# Crystals that contain magnesium and their band gap on the k-point mesh and formation energy

For 17 crystals that contain magnesium, we calculated the band gap on the k-point mesh and formation energy with PBE+U as implemented in VASP 6.6.1. Gaps under 0.1 eV are given as zero.

| crystal | gap on the k-point mesh (eV) | formation energy (eV/atom) |
|---|---|---|
| Mg4InFeO7 (P6_3/mmc) | 0.8 | −2.557 |
| Mg3FeRh8O16 (Cm) | 1.1 | −1.579 |
| Sr3MgCrO6 (C2/c) | 1.4 | −2.878 |
| Mg2CoO3F (Pnma) | 1.7 | −2.498 |
| MgMnFe4O8 (F-43m) | 1.6 | −1.977 |
| GdMgAl2 (Pnma) | 0.0 | −0.299 |
| Rb4MgMn3F12 (Im-3m) | 3.8 | −3.154 |
| MgMn8O13 (R-3) | 0.0 | −1.901 |
| Sr9Gd2Mg2Si10 (C2/m) | 0.0 | −0.409 |
| Mg2CoF6 (P-31c) | 3.6 | −3.323 |
| MgCr3Ni4O12 (Im-3) | 0.0 | −1.429 |
| Gd2MgNi2 (P4/mbm) | 0.0 | −0.327 |
| Eu4MgSi2N6 (Fddd) | 0.9 | −1.210 |
| Mg4ScCrO7 (P6_3/mmc) | 0.0 | −3.000 |
| K4MgMn3F12 (Im-3m) | 3.5 | −3.165 |
| La2MgCrO6 (P-1) | 1.1 | −3.234 |
| MgTi2FeO6 (P1) | 2.4 | −3.057 |

A larger band gap on the k-point mesh generally goes with a lower formation energy, although not in every case. A departure from this pattern appears for Mg3FeRh8O16 and Mg4ScCrO7. The band gap on the k-point mesh is larger for Mg3FeRh8O16 (1.1 eV) than for Mg4ScCrO7 (0.0 eV), yet the formation energy is higher for Mg3FeRh8O16 (−1.579 eV/atom) than for Mg4ScCrO7 (−3.000 eV/atom).

The formation energy is highest for GdMgAl2 and lowest for Mg2CoF6. The mean formation energy is −0.345 eV/atom among the 3 crystals that contain gadolinium and −2.497 eV/atom among the others.